### Crystals of the Cu3Au type compared by Fermi velocities

Values: Fermi velocities of 18 crystals of the Cu3Au type, obtained from PBE calculations run in Quantum ESPRESSO. The geometries come from an earlier relaxation with PBEsol. Mean atomic mass comes from the formula, not from the calculations.

```
crystal  mean atomic mass (u)  mean Fermi velocity (×10⁵ m/s)
ZnAg3                    97.2                            12.4
Mg3Pd                    44.8                            10.0
ZnAu3                   164.1                             9.9
Al3Ir                    68.3                             9.3
LiAu3                   149.5                             8.2
YSn3                    111.3                             7.2
LaTl3                   188.0                             6.1
NiW3                    152.6                             5.4
PdRu3                   102.4                             5.2
TaRu3                   121.0                             4.9
NiCu3                    62.3                             4.9
NiAu3                   162.4                             4.8
InPd3                   108.5                             3.6
AuPd3                   129.1                             3.0
TaCo3                    89.4                             2.8
TiPd3                    91.8                             2.5
TiCo3                    56.2                             2.4
Ti3Ag                    62.9                             1.5
```

The Fermi velocity ranges from 1.5 ×10⁵ m/s for Ti3Ag to 12.4 ×10⁵ m/s for ZnAg3. These data show no clear trend of mean atomic mass with Fermi velocity. The Fermi velocity hardly separates Mg3Pd (10.0 ×10⁵ m/s) from ZnAu3 (9.9 ×10⁵ m/s), but the mean atomic mass does: 44.8 u against 164.1 u. For the 3 crystals that contain titanium, the Fermi velocity averages 2.1 ×10⁵ m/s. For the others it averages 6.5 ×10⁵ m/s.